**Table: ionisation energy and band gap for films with (100) faces**

Below are the ionisation energy and band gap of 12 films with (100) faces. None of these numbers comes from experiment. They were all calculated in GPAW at the HSE06@PBE level. A note on structures. These were relaxed with PBEsol before the calculations here.

```
crystal          crystal structure             film  ionisation energy (eV)  band gap (eV)
Al2InAs2P(100)               I-4m2            6.1 Å                    5.51            0.7
SrCdSbF(100)                P4/nmm            4.4 Å                    3.89            0.9
Ga2AsP(100)                  P-4m2            9.8 Å                    5.43            1.4
ZnTl2GeSe4(100)              I-42m            4.0 Å                    5.95            1.4
AlGa2P3(100)                  Imm2            3.9 Å                    6.22            2.8
SiGe(100)                     Imm2  3.9 Å, H-capped                    5.41            2.9
GaAlN2(100)                 Pmn2_1            4.7 Å                    6.34            2.9
GaInO3(100)                   C2/m           12.7 Å                    7.94            3.4
Li2SnO3(100)                Cmc2_1            5.0 Å                    7.51            4.1
Ta2O5(100)                    Pmmn            3.8 Å                    7.93            4.8
ZrO2(100)                   Pca2_1            7.9 Å                    8.54            5.5
Al2O3(100)                    C2/m           22.9 Å                    8.15            6.2
```

A rough rule holds in this set. A larger band gap tends to come with a higher ionisation energy. Treat it as a tendency only. The trend does not hold for every pair. Compare SiGe(100) with ZnTl2GeSe4(100). The band gap of SiGe(100) is 2.9 eV, that of ZnTl2GeSe4(100) is 1.4 eV. But the ionisation energy of SiGe(100) is lower, at 5.41 eV against 5.95 eV. In this set, ZrO2(100) has the highest ionisation energy: 8.54 eV. SrCdSbF(100) lies at the other end, with 3.89 eV.